This memo reports elastic constant C11 and volume per atom for 14 crystals of four elements. All values come from MACE-MPA-0 calculations in MACE 0.3.16.

| crystal | C11 (GPa) | volume per atom (Å³) |
|---|---|---|
| KFe2BiAs (I4mm) | 38 | 22.59 |
| GaIn3Au3Sb (R3m) | 64 | 23.66 |
| ZnGaAgPt (F-43m) | 86 | 15.91 |
| Al2In4Sb3P3 (P3m1) | 90 | 29.11 |
| LiNiRhBi (F-43m) | 104 | 15.61 |
| Al3Ga2InP6 (P31m) | 144 | 21.76 |
| KLaCrO4 (I4mm) | 158 | 13.51 |
| Ni2Pt2RuSi4 (P3m1) | 170 | 14.89 |
| Al2NiCuRu2 (P4mm) | 262 | 12.91 |
| AlRuBi2O6 (P4/mmm) | 266 | 11.82 |
| RbHf2AlO6 (P4/mmm) | 314 | 14.61 |
| Ti2TaNbCo8 (R3m) | 316 | 12.61 |
| Ni2Ir2SiGe (P-6m2) | 359 | 12.65 |
| TaNbVC3 (I4mm) | 586 | 10.70 |

The elastic constant C11 and the volume per atom mostly move in opposite directions across the table. The trend fails for Al2In4Sb3P3 against KFe2BiAs: Al2In4Sb3P3 leads in elastic constant C11 (90 GPa against 38 GPa), but its volume per atom is larger (29.11 Å³ against 22.59 Å³). Al2In4Sb3P3 has the largest volume per atom in the table, at 29.11 Å³, and TaNbVC3 the smallest, at 10.70 Å³.